## Calculated density, mean nearest-neighbour distance and formation energy of crystals that contain tungsten

In the following table, 11 crystals that contain tungsten are compared by their density, mean nearest-neighbour distance and formation energy, as calculated with r2SCAN+D3(BJ) in VASP.

| crystal | structure | density (g/cm³) | mean nearest-neighbour distance (Å) | formation energy (eV/atom) |
|---|---|---|---|---|
| W3MoS12 | P4 | 4.498 | 2.1762 | −0.47 |
| Nb2ReWS8 | Pmm2 | 6.113 | 2.4082 | −1.10 |
| WMo3Se4S4 | Cm | 6.576 | 2.4400 | −0.88 |
| TaNbW2S8 | Pmm2 | 6.659 | 2.4311 | −1.11 |
| WMoSeS3 | Cm | 6.779 | 2.4189 | −0.94 |
| Nb2W2Te3S5 | Pm | 6.941 | 2.5063 | −0.78 |
| TiWSe4 | Pmma | 7.141 | 2.5325 | −0.82 |
| TaNbW2Se4S4 | Pm | 7.504 | 2.4603 | −0.94 |
| Nb2W2Te3Se5 | Pm | 7.943 | 2.6095 | −0.59 |
| W2SeS3 | P-3m1 | 8.088 | 2.4273 | −0.88 |
| W2As2IBr | Pm | 8.997 | 2.5990 | 0.08 |

- Values of the density extend from 8.997 g/cm³ in the case of W2As2IBr to 4.498 g/cm³ in the case of W3MoS12.
- Across the table, the mean nearest-neighbour distance is usually larger where the density is higher.
- The tendency does not hold for W2SeS3 and Nb2W2Te3S5: W2SeS3 has the higher density of the two, 8.088 g/cm³ against 6.941 g/cm³, but its mean nearest-neighbour distance, 2.4273 Å, is smaller than that of Nb2W2Te3S5, 2.5063 Å.
- Averaged over the 3 crystals that contain molybdenum, the density is 5.951 g/cm³. The remaining crystals give a mean of 7.423 g/cm³.

It remains open, from calculations like these, whether each crystal can be made. Some of them exist only on paper.